### Computed change in volume per atom and distance to the site's neighbours for point defects in crystals that contain strontium

Below are change in volume per atom and distance to the site's neighbours of 7 point defects in crystals that contain strontium. The values come from PET-OMat-S calculations run in UPET 0.3.1.

| crystal | crystal structure | defect | change in volume (%) | mean distance to neighbours (Å) |
|---|---|---|---|---|
| BaSrTi2O6 | R3m | 16.7% N | 0.9 | 2.0457 |
| SrCu3Sn4O12 | Im-3 | Ag-doped, cell of 40 atoms | 1.3 | 2.1360 |
| SrTiO3 | cubic perovskite | 12.5% Gd | 4.9 | 2.1521 |
| SrSnO3 | Imma | 2.78% S | 2.1 | 2.3885 |
| SrCuP | P6_3/mmc | S-doped, cell of 24 atoms | 0.3 | 2.5088 |
| Sr2SeS | P4/mmm | P-doped, cell of 32 atoms | -0.5 | 3.0029 |
| SrCl2 | fluorite | Ba-doped, cell of 24 atoms | 2.1 | 3.1525 |

Of all entries, SrTiO3 with 12.5% Gd shows the largest change in volume per atom (4.9 %) and P-doped Sr2SeS the smallest (-0.5 %). The table gives no clear connection between distance to the site's neighbours and change in volume per atom. The distance to the site's neighbours of Ag-doped SrCu3Sn4O12 and SrTiO3 with 12.5% Gd is almost equal, 2.1360 Å and 2.1521 Å. Their change in volume per atom differs clearly: 1.3 % against 4.9 %.